Computed maximum gap near the Fermi level and maximum atomic spin moment for cobalt-doped crystals

Below are calculated values for 14 cobalt-doped crystals. The table gives the maximum gap near the Fermi level and maximum atomic spin moment, computed with PBEsol in the unnamed plane-wave code.

| crystal | crystal structure | defect | max. gap near the Fermi level (eV) | max. spin moment of an atom (μB) |
|---|---|---|---|---|
| MgMnCr4Se8 | F-43m | Co-doped, cell of 28 atoms | 0.2 | 4.089 |
| Si2N2O | Cmc2_1 | Co-doped, cell of 40 atoms | 2.9 | 2.795 |
| AlGaO3 | R-3 | Co-doped, cell of 40 atoms | 1.5 | 2.793 |
| AlGa2InO6 | Cm | Co-doped, cell of 30 atoms | 0.7 | 2.605 |
| GaN | zinc blende | Co-doped, cell of 32 atoms | 1.0 | 2.550 |
| ZnAl2O4 | spinel | Co-doped, cell of 28 atoms | 1.0 | 2.413 |
| ZnO | wurtzite | Co-doped, cell of 48 atoms | 0.4 | 2.413 |
| ZnS | zinc blende | Co-doped, cell of 54 atoms | 0.8 | 2.159 |
| Mg2C | antifluorite | Co-doped, cell of 48 atoms | 0.2 | 1.940 |
| CsLiMoO4 | F-43m | Co-doped, cell of 28 atoms | 1.9 | 1.824 |
| KAgO | I4/mmm | Co-doped, cell of 36 atoms | 0.7 | 1.604 |
| Cs4AgAu3O4 | Fmm2 | Co-doped, cell of 36 atoms | 0.7 | 1.596 |
| LiTaO3 | R3c | Co-doped, cell of 40 atoms | 1.1 | 1.134 |
| BaNiO3 | P6_3mc | Co-doped, cell of 30 atoms | 0.7 | 0.604 |

Here the maximum gap near the Fermi level and the maximum atomic spin moment seem unrelated. Neither tracks the other in a clear way.